**Notes on point defects in crystals that contain titanium: maximum atomic spin moment and maximum gap near the Fermi level**

Each row is one of 11 point defects in crystals that contain titanium. The columns hold the maximum atomic spin moment and maximum gap near the Fermi level. We calculated them in VASP with PBEsol.

| crystal | crystal structure | defect | max. spin moment of an atom (μB) | max. gap near the Fermi level (eV) |
|---|---|---|---|---|
| ZrHfTi2O8 | P2 | Nb-doped, cell of 24 atoms | 0.26 | 2.95 |
| Ti2SnO6 | C2 | Li interstitial, cell of 37 atoms | 0.28 | 2.79 |
| MgTi2CdO6 | R3 | Cd-on-Ti antisite (site 1 of 2), cell of 40 atoms | 0.27 | 2.69 |
| Li2TiO3 | C2/c | Li-on-Ti antisite, cell of 36 atoms | 0.38 | 2.49 |
| Mg2TiO4 | Imma | Mg-on-Ti antisite, cell of 28 atoms | 0.27 | 2.43 |
| Hf2TiO6 | C222 | 12.5% Ag | 0.17 | 2.10 |
| TiO2 | P2_1/c | Ti vacancy, cell of 23 atoms | 0.65 | 1.89 |
| Sr2ZrTiO6 | I4/m | 8.33% N | 0.46 | 1.45 |
| Sr2TiGeO6 | Fm-3m | P-doped, cell of 40 atoms | 0.29 | 1.38 |
| Ba2TiSnO6 | Amm2 | N-doped, cell of 30 atoms | 0.50 | 1.05 |
| BaSrTi2O6 | Cm | Fe-doped, cell of 30 atoms | 1.66 | 0.49 |

Compare the maximum atomic spin moment with the maximum gap near the Fermi level. On the whole, a larger maximum atomic spin moment comes with a smaller maximum gap near the Fermi level. The Li interstitial in Ti2SnO6 and Hf2TiO6 with 12.5% Ag break the pattern. The Li interstitial in Ti2SnO6 has the larger maximum atomic spin moment, at 0.28 μB against 0.17 μB. Its maximum gap near the Fermi level, 2.79 eV, is larger than the 2.10 eV of Hf2TiO6 with 12.5% Ag. The maximum atomic spin moment spans a range from 0.17 μB for Hf2TiO6 with 12.5% Ag to 1.66 μB for Fe-doped BaSrTi2O6. The 3 crystals that contain strontium have a mean maximum atomic spin moment of 0.80 μB. For the others the mean is 0.35 μB.